**The lattice parameter a, formation energy and band gap of crystals of space group P4/mmm that contain lead from calculation**

Each of the 7 crystals of space group P4/mmm that contain lead in the table has been treated with revTPSS in VASP 6.6.1, and the lattice parameter a, formation energy and band gap given there are the results of these calculations.

| crystal | a (Å) | formation energy (eV/atom) | band gap (eV) |
|---|---|---|---|
| CaSnPb2 | 4.824 | −0.40 | 0.000 |
| CaSn2Pb | 4.764 | −0.46 | 0.000 |
| SnPbTeS | 4.389 | −0.33 | 0.000 |
| Pb4Se3S | 4.309 | −0.57 | 0.302 |
| Pb2SeS | 4.294 | −0.54 | 0.273 |
| ZrTiPb2O6 | 4.078 | −2.38 | 1.707 |
| TaAlPb2O6 | 3.964 | −2.23 | 1.414 |

A larger band gap generally goes along with a smaller lattice parameter a in this table. The tendency is not without exceptions. Thus Pb4Se3S has a larger band gap than Pb2SeS (0.302 eV against 0.273 eV), yet its lattice parameter a is larger: 4.309 Å compared with 4.294 Å.

The lattice parameter a ranges from 3.964 Å for TaAlPb2O6 to 4.824 Å for CaSnPb2. Of the crystals listed, 3 contain tin. Their mean lattice parameter a is 4.659 Å, against 4.161 Å for the remainder.